Density and mean nearest-neighbour distance of crystals that contain titanium

Calculations with PET-OMAD-S in UPET give the density and mean nearest-neighbour distance shown here. The set holds 14 crystals that contain titanium. Mean atomic mass needs no calculation. The formula alone gives it.

```
crystal     structure  mean atomic mass (u)  density (g/cm³)  mean nearest-neighbour distance (Å)
Mg4TiSiO8        P3m1                  21.5            3.277                                 1.82
Ti3GeO8          Cmmm                  28.7            4.713                                 1.92
Ti5NbN6          C2/m                  34.7            6.070                                 2.10
Ti4HCl           P2/m                  38.0            4.591                                 2.21
LiTi2BiO6          R3                  40.8            5.991                                 1.94
Ti2TaNbN4        P2/m                  53.2            8.909                                 2.13
HfTiNbN3         Imm2                  60.2            9.555                                 2.15
Ti3Ag        P6_3/mmc                  62.9            6.342                                 2.81
TiGa5Cu2       I4/mmm                  65.4            7.684                                 2.62
TiAl3WSn         Fdd2                  71.9            6.195                                 2.67
TiMo2            Fmmm                  79.9            8.636                                 2.67
Zr3Ti      Cu3Au type                  80.4            6.394                                 3.09
HfTiGe2          Cmmm                  92.9            9.095                                 2.63
TiCuRhW          P4mm                  99.5           11.734                                 2.60
```

There is a tendency here. Crystals with a larger mean nearest-neighbour distance mostly show a higher mean atomic mass too. One exception is Ti3Ag compared with TiCuRhW. The mean nearest-neighbour distance of Ti3Ag is larger (2.81 Å against 2.60 Å). Its mean atomic mass, 62.9 u, is still lower than the 99.5 u of TiCuRhW. A similar mean nearest-neighbour distance does not mean a similar mean atomic mass. TiGa5Cu2 and TiCuRhW show this: 2.62 Å and 2.60 Å, but 65.4 u and 99.5 u.